**Calculated transverse speed of sound, effective electron mass and minimum direct gap of crystals that contain platinum**

Here we collect calculated transverse speed of sound, effective electron mass and minimum direct gap for 8 crystals that contain platinum. The calculations used PBEsol and were run in VASP.

```json
[
  {"crystal": "NbTlPt (half-Heusler)", "transverse speed of sound (km/s)": 2.021, "electron mass (mₑ)": 0.15, "minimum direct gap (eV)": 0.7},
  {"crystal": "CsRbPtI6 (F-43m)", "transverse speed of sound (km/s)": 1.039, "electron mass (mₑ)": 0.30, "minimum direct gap (eV)": 0.3},
  {"crystal": "Ti4PdPt3Ge4 (P-43m)", "transverse speed of sound (km/s)": 2.562, "electron mass (mₑ)": 0.54, "minimum direct gap (eV)": 0.9},
  {"crystal": "TaTlPt (half-Heusler)", "transverse speed of sound (km/s)": 1.912, "electron mass (mₑ)": 0.69, "minimum direct gap (eV)": 1.0},
  {"crystal": "Hf2NiPtGe2 (R3m)", "transverse speed of sound (km/s)": 2.495, "electron mass (mₑ)": 0.80, "minimum direct gap (eV)": 1.3},
  {"crystal": "PtS (P4_2/mmc)", "transverse speed of sound (km/s)": 1.809, "electron mass (mₑ)": 1.10, "minimum direct gap (eV)": 0.5},
  {"crystal": "ZrPtGe (half-Heusler)", "transverse speed of sound (km/s)": 2.504, "electron mass (mₑ)": 1.10, "minimum direct gap (eV)": 1.9},
  {"crystal": "Ti2NiPtGe2 (R3m)", "transverse speed of sound (km/s)": 2.924, "electron mass (mₑ)": 2.35, "minimum direct gap (eV)": 1.2}
]
```

The transverse speed of sound ranges from 1.039 km/s for CsRbPtI6 to 2.924 km/s for Ti2NiPtGe2. Crystals with a larger minimum direct gap mostly have a higher transverse speed of sound as well, though this is a tendency and not a strict rule. Hf2NiPtGe2 and Ti4PdPt3Ge4 go against this trend. Hf2NiPtGe2 has the larger minimum direct gap of the two (1.3 eV against 0.9 eV), yet its transverse speed of sound (2.495 km/s) is lower than that of Ti4PdPt3Ge4 (2.562 km/s). The same kind of deviation appears when ZrPtGe is compared with Ti2NiPtGe2. The minimum direct gap is larger for ZrPtGe than for Ti2NiPtGe2, at 1.9 eV and 1.2 eV respectively, whereas the transverse speed of sound is lower for ZrPtGe than for Ti2NiPtGe2, at 2.504 km/s against 2.924 km/s. If we separate out the 4 crystals that contain germanium, their mean transverse speed of sound comes to 2.621 km/s, against 1.695 km/s for the rest.